Computed density and formation energy across crystals that contain tin

For 8 crystals that contain tin, I calculated density and formation energy with PBEsol in ABINIT 10.8.3, and the table collects them.

```json
[
  {"crystal": "PtSnTe4", "structure": "Imma", "density (g/cm³)": 7.497, "formation energy (eV/atom)": -0.20},
  {"crystal": "V2GeSn", "structure": "P3m1", "density (g/cm³)": 6.489, "formation energy (eV/atom)": 0.33},
  {"crystal": "GeSnSe2", "structure": "Cm", "density (g/cm³)": 6.046, "formation energy (eV/atom)": -0.34},
  {"crystal": "Ti6ZnSn", "structure": "P-6m2", "density (g/cm³)": 5.893, "formation energy (eV/atom)": -0.23},
  {"crystal": "V7GeSnC7", "structure": "P3m1", "density (g/cm³)": 5.320, "formation energy (eV/atom)": 0.23},
  {"crystal": "Ca3Ga3GeSn2H3", "structure": "R3", "density (g/cm³)": 4.747, "formation energy (eV/atom)": -0.45},
  {"crystal": "KGaSnO4", "structure": "P6_3", "density (g/cm³)": 3.846, "formation energy (eV/atom)": -1.67},
  {"crystal": "TiSi2SnO8", "structure": "P3", "density (g/cm³)": 2.541, "formation energy (eV/atom)": -2.47}
]
```

Mostly, the crystals with a higher density also show a higher formation energy. Against the tendency, GeSnSe2 and V7GeSnC7 stand the other way round in formation energy: GeSnSe2 has the higher density (6.046 g/cm³ vs. 5.320 g/cm³), but a formation energy of -0.34 eV/atom, which is lower than 0.23 eV/atom. PtSnTe4 has the highest density here (7.497 g/cm³), and TiSi2SnO8 the lowest (2.541 g/cm³).